**Table: density, formation energy, band gap and mean nearest-neighbour distance of crystals that contain scandium**

Below are 13 crystals that contain scandium. Their density, formation energy, band gap and mean nearest-neighbour distance come from calculations with PBE, run in Quantum ESPRESSO 7.5.

| crystal | density (g/cm³) | formation energy (eV/atom) | band gap (eV) | mean nearest-neighbour distance (Å) |
|---|---|---|---|---|
| YSc4N5 (R-3m) | 4.64 | −1.8511 | 0.0 | 2.29 |
| Sc2Cd2P2C (P-6m2) | 4.73 | −0.3113 | 0.0 | 2.42 |
| Y3ScO6 (R3) | 4.84 | −3.5267 | 4.6 | 2.18 |
| ScGaO3 (Pnma) | 5.22 | −2.6113 | 4.0 | 2.00 |
| ScGaN2 (P4/mmm) | 5.49 | −0.8859 | 0.0 | 2.20 |
| ScInO3 (R-3) | 5.50 | −2.4926 | 3.1 | 2.09 |
| LuSc3O6 (R3) | 5.53 | −3.5415 | 4.4 | 2.08 |
| YScGaN3 (P3m1) | 5.68 | −1.1391 | 0.9 | 2.26 |
| Sc2InN3 (Immm) | 5.70 | −1.1395 | 1.2 | 2.24 |
| Y2ScIn2N5 (Immm) | 6.48 | −0.9312 | 1.3 | 2.33 |
| ScTaO4 (Cmmm) | 6.64 | −3.1431 | 2.6 | 2.01 |
| ScHgC2 (P4/nmm) | 6.69 | 0.2915 | 0.0 | 1.84 |
| Sc2Pb (P6_3/mmc) | 6.95 | −0.3450 | 0.0 | 3.01 |

Sorting the rows by band gap reveals a pattern. Crystals whose band gap is larger tend to have a formation energy that is lower, though not in every case. Not every pair fits. Compare Y2ScIn2N5 (band gap 1.3 eV, formation energy −0.9312 eV/atom) with YSc4N5 (band gap 0.0 eV, formation energy −1.8511 eV/atom). The band gap is larger for Y2ScIn2N5, and yet the formation energy is higher. For the formation energy, the two ends of the range are ScHgC2 and LuSc3O6. ScHgC2 sits at the top with 0.2915 eV/atom, and LuSc3O6 sits at the bottom with −3.5415 eV/atom. For the formation energy, a mean of −3.0630 eV/atom holds for the 5 crystals that contain oxygen, and a mean of −0.7890 eV/atom for the others.